### Table of minimum optical phonon frequency, lattice parameter a and elastic constant C12 for crystals with the Heusler structure that contain gold

The following table contains calculated minimum optical phonon frequency, lattice parameter a and elastic constant C12 for 8 crystals with the Heusler structure that contain gold. The calculations were done with MACE-MPA-0 in MACE.

```
crystal  min. optical phonon at Γ (cm⁻¹)  a (Å)  C12 (GPa)
CoAu2Sn                            75.01   6.56      113.4
Ni2AuGe                           123.89   6.00      161.2
Ni2AuSb                           103.72   6.23      134.9
Ni2AuSn                           115.61   6.18      152.3
InAg2Au                            80.51   6.72       85.9
NiAu2Sn                            73.36   6.52      124.5
Ga2AgAu                            55.11   6.62       71.5
Ni2AuPb                            95.49   6.32      116.0
```

The lowest minimum optical phonon frequency in this set is that of Ga2AgAu (55.11 cm⁻¹), and the highest is that of Ni2AuGe (123.89 cm⁻¹). In general, the lattice parameter a is smaller where the minimum optical phonon frequency is higher, though not in every case. The tendency does not hold for InAg2Au and NiAu2Sn. The minimum optical phonon frequency of InAg2Au is higher (80.51 cm⁻¹, against 73.36 cm⁻¹ for NiAu2Sn). Its lattice parameter a is larger (6.72 Å, against 6.52 Å). Replacing one element by the elements below it in the same group lowers the minimum optical phonon frequency at every step, as the series Ni2AuGe 123.89 cm⁻¹, Ni2AuSn 115.61 cm⁻¹, Ni2AuPb 95.49 cm⁻¹ shows.